For this part of the report we calculated the outward shift of the neighbours and defect formation energy of 17 germanium vacancies using r2SCAN in VASP 6.6.1, and the results are collected in the table.

| crystal | crystal structure | defect | mean outward shift of neighbours (Å) | defect formation energy (eV) |
|---|---|---|---|---|
| SiGe3 | P-6m2 | Ge vacancy (next to 1 Ge and 3 Si), cell of 31 atoms | -0.09 | 3.4 |
| SiGe2 | I4_1/amd | Ge vacancy, cell of 29 atoms | -0.27 | 3.6 |
| GeSb2Te4 | – | Ge vacancy, sheet, cell of 27 atoms | -0.14 | 1.2 |
| Si5Ge3 | Cmm2 | Ge vacancy (next to 1 Ge and 3 Si), cell of 31 atoms | -0.28 | 3.7 |
| SiGeO4 | Cmmm | Ge vacancy, cell of 23 atoms | 0.08 | 11.6 |
| Si2Ge5Sn | P3m1 | Ge vacancy (next to 4 Si), cell of 31 atoms | -0.61 | 2.8 |
| Si7Ge | Cm | Ge vacancy, cell of 31 atoms | 0.39 | 3.3 |
| Si5Ge2 | R3m | Ge vacancy (site 1 of 4), cell of 41 atoms | -0.62 | 3.2 |
| SiGe | Imm2 | Ge vacancy (next to 3 Ge and 1 Si), cell of 31 atoms | -0.14 | 3.0 |
| Ge4Te3S | Pm | Ge vacancy (next to 2 S and 2 Te), cell of 31 atoms | 0.26 | -0.3 |
| GeSn | P-3m1 | Ge vacancy (next to 1 Ge and 3 Sn), cell of 31 atoms | -0.23 | 1.8 |
| Ge7C | P-43m | Ge vacancy (next to 4 Ge), cell of 31 atoms | -0.35 | 2.0 |
| Ti4Si3Ge | Fmmm | Ge vacancy, cell of 31 atoms | -0.05 | 1.8 |
| SiGe5N8 | Pm | Ge vacancy (site 1 of 5), cell of 27 atoms | 0.00 | 9.0 |
| ZnGeN2 | R-3m | Ge vacancy, cell of 27 atoms | 0.22 | 5.1 |
| Ge | diamond | Ge vacancy, cell of 31 atoms | -0.25 | 3.0 |
| GeSnO4 | Cmmm | Ge vacancy, cell of 23 atoms | 0.15 | 12.3 |

The largest outward shift of the neighbours we found belongs to the Ge vacancy in Si7Ge, at 0.39 Å. The smallest belongs to the Ge vacancy in Si5Ge2, at -0.62 Å. In this table we could not see any clear relation between the outward shift of the neighbours and the defect formation energy. The defects are neutral, and their energies refer to atoms exchanged with the pure elements.